The table below lists the Poisson's ratio, formation energy and longitudinal speed of sound of 10 crystals that contain zirconium, all calculated with PET-OMAD-S in UPET.

| crystal | structure | Poisson's ratio | formation energy (eV/atom) | longitudinal speed of sound (km/s) |
|---|---|---|---|---|
| Zr2TiN3 | Immm | 0.269 | -1.9213 | 7.81 |
| Zr5Nb2N7 | C2/m | 0.284 | -1.7450 | 7.41 |
| Zr3Hf3N8 | Imm2 | 0.266 | -1.7257 | 6.65 |
| Zr3WN4 | P-6m2 | 0.270 | -1.4981 | 6.83 |
| ZrHf2MoN4 | P-6m2 | 0.285 | -1.2841 | 6.24 |
| ZrNb7N8 | Cmmm | 0.294 | -1.2780 | 7.63 |
| Na2ZrWS4 | P-6m2 | 0.275 | -1.1113 | 4.74 |
| Zr3HfSi3Ge | Pm | 0.240 | -0.9610 | 5.82 |
| ZrHfTi2Si4 | Pmmm | 0.347 | -0.5730 | 5.37 |
| Zr2Si4Ge3C3 | P3m1 | 0.381 | 0.0715 | 5.72 |

There is a general tendency for a higher formation energy to come with a lower longitudinal speed of sound, with some exceptions. An exception to this trend shows up with ZrNb7N8 and Zr3Hf3N8. Although ZrNb7N8 has the higher formation energy of the two (-1.2780 eV/atom against -1.7257 eV/atom), its longitudinal speed of sound is higher, at 7.63 km/s against 6.65 km/s. Not every crystal here is known to be makeable. Calculations of this kind can't settle that, and some exist only on paper.